For 9 films with (100) faces, the table gives the ionisation energy and minimum direct gap as optB88-vdW calculations in CP2K yield them. All calculations start from structures that PBE had already relaxed.

```
crystal           crystal structure                    film  ionisation energy (eV)  minimum direct gap (eV)
ZrHfO4(100)                   I-4m2                   4.0 Å                     7.4                    4.378
Cd2SnF6(100)                 I4/mmm                   4.0 Å                     6.4                    2.784
Cd4PbSe5(100)                  Imm2                   4.4 Å                     5.8                    2.052
SrZnPF(100)                       –  8 Å, Zn at the surface                     4.1                    1.201
ZnAg2SiSe4(100)                 I-4                  15.0 Å                     5.8                    1.187
ZnGeN2(100)                  Pna2_1                   8.3 Å                     5.8                    1.166
Sr2ZnCdP2F2(100)                  –  8 Å, Cd at the surface                     3.7                    0.428
Pt3Ge2(100)                    Cmcm                   3.5 Å                     5.2                    0.219
Na6PbO5(100)                   I4mm                  11.7 Å                     3.8                    0.208
```

At the top of the range in ionisation energy stands ZrHfO4(100) with 7.4 eV. At the bottom stands Sr2ZnCdP2F2(100) with 3.7 eV. A higher ionisation energy usually goes with a larger minimum direct gap, although the trend is not strict. ZnGeN2(100) and SrZnPF(100) run against this trend: ZnGeN2(100) has the higher ionisation energy (5.8 eV against 4.1 eV), yet its minimum direct gap is smaller, 1.166 eV against 1.201 eV.